For each of 12 crystals of space group C2 that contain oxygen, the table gives the bulk modulus and mean nearest-neighbour distance, computed with MACE-MPA-0 using the MACE 0.3.16 code.

| crystal | bulk modulus (GPa) | mean nearest-neighbour distance (Å) |
|---|---|---|
| LuScGe2O7 | 140 | 1.8356 |
| La2TaNbO8 | 112 | 1.9980 |
| Na4TiSnO6 | 83 | 2.1301 |
| LaYTaNbO8 | 128 | 1.9903 |
| Si2GeSnO8 | 18 | 1.6737 |
| LuScTa2O8 | 162 | 1.9614 |
| Si3Se2O4 | 69 | 1.7774 |
| Tl3Cu5O4 | 29 | 2.0174 |
| LaYTa2O8 | 138 | 1.9907 |
| Li4VSbO6 | 92 | 2.0581 |
| InB3O6 | 86 | 1.4500 |
| WSi3O8 | 14 | 1.6524 |

The mean nearest-neighbour distance spans the range from 1.4500 Å for InB3O6 to 2.1301 Å for Na4TiSnO6. Knowing the mean nearest-neighbour distance of a crystal in this table tells one little about its bulk modulus. La2TaNbO8 and Tl3Cu5O4 have almost the same mean nearest-neighbour distance, 1.9980 Å and 2.0174 Å, yet their bulk modulus differs clearly: 112 GPa against 29 GPa.